Listed here are 11 crystals of space group Pm with their bulk modulus and transverse speed of sound. All values were calculated with PBE in VASP.

<table>
<tr><th>crystal</th><th>bulk modulus (GPa)</th><th>transverse speed of sound (km/s)</th></tr>
<tr><td>Si7SnC8</td><td>198</td><td>6.53</td></tr>
<tr><td>AlInB2N4</td><td>177</td><td>4.09</td></tr>
<tr><td>Si3Ge2SnN8</td><td>154</td><td>4.24</td></tr>
<tr><td>Ga2In2AsN3</td><td>105</td><td>2.85</td></tr>
<tr><td>SiGe</td><td>74</td><td>3.80</td></tr>
<tr><td>AlGaSbAs</td><td>53</td><td>2.65</td></tr>
<tr><td>AlInSbAs</td><td>48</td><td>2.34</td></tr>
<tr><td>In4Sb2AsP</td><td>44</td><td>2.00</td></tr>
<tr><td>Cs3KAg2As2</td><td>15</td><td>1.13</td></tr>
<tr><td>Cs3KAg2Sb2</td><td>14</td><td>1.11</td></tr>
<tr><td>Cs3KAg2Bi2</td><td>12</td><td>0.99</td></tr>
</table>

Among these crystals, the highest transverse speed of sound belongs to Si7SnC8, at 6.53 km/s, and the lowest to Cs3KAg2Bi2, at 0.99 km/s. On the whole, the bulk modulus follows the transverse speed of sound, with a higher transverse speed of sound usually accompanied by a higher bulk modulus. One case against the tendency: Si3Ge2SnN8, with a higher transverse speed of sound than AlInB2N4 (4.24 km/s against 4.09 km/s), has a bulk modulus of 154 GPa, which is lower than the 177 GPa of AlInB2N4.